Below are the basal-plane Drude plasma energy and basal-plane product of resistivity and mean free path of 14 crystals of space group P-3m1. They were calculated, not measured. The method was PBEsol, and the program was VASP 6.6.1. The mean atomic mass depends only on the formula. It is not an output of the calculations.

```
crystal   basal-plane Drude plasma energy (eV)  mean atomic mass (u)  basal-plane product of resistivity and mean free path (×10⁻¹⁶ Ω m²)
RhRu2                                      8.0                 101.7                                                                 4.58
FeCo                                       5.9                  57.4                                                                 4.99
CoRu                                       6.4                  80.0                                                                 5.88
TiGe                                       5.9                  60.2                                                                 6.49
NiPdSn2                                    7.7                 100.6                                                                 7.42
NiAuSn2                                    7.0                 123.3                                                                 9.13
Nb3C2                                      4.9                  60.5                                                                 9.33
HfTa2C3                                    6.2                  96.1                                                                10.43
KTiS2                                      3.7                  37.8                                                                12.41
Zr2PC                                      3.7                  56.4                                                                12.45
Al3Co2Ru                                   5.0                  50.0                                                                12.76
SrCd2Si2                                   4.5                  73.7                                                                13.85
Al3Co2Ir                                   4.2                  65.2                                                                15.82
Hf2CO                                      3.0                  96.2                                                                28.54
```

In most pairs of crystals, the one with the higher basal-plane Drude plasma energy has the smaller basal-plane product of resistivity and mean free path. NiAuSn2 and FeCo go against this tendency. NiAuSn2 has the higher basal-plane Drude plasma energy, 7.0 eV against 5.9 eV. Yet its basal-plane product of resistivity and mean free path is larger, 9.13 ×10⁻¹⁶ Ω m² against 4.99 ×10⁻¹⁶ Ω m². A further counterexample is SrCd2Si2 compared with KTiS2. The basal-plane Drude plasma energy of SrCd2Si2 is 4.5 eV. The basal-plane Drude plasma energy of KTiS2 is 3.7 eV. Even so, the basal-plane product of resistivity and mean free path of SrCd2Si2 is larger: 13.85 ×10⁻¹⁶ Ω m² for SrCd2Si2 against 12.41 ×10⁻¹⁶ Ω m² for KTiS2. No crystal in the table exceeds the basal-plane product of resistivity and mean free path of Hf2CO, which is 28.54 ×10⁻¹⁶ Ω m². None falls below that of RhRu2, which is 4.58 ×10⁻¹⁶ Ω m². The 4 crystals that contain carbon have a mean basal-plane product of resistivity and mean free path of 15.19 ×10⁻¹⁶ Ω m². The others have a mean of 9.33 ×10⁻¹⁶ Ω m².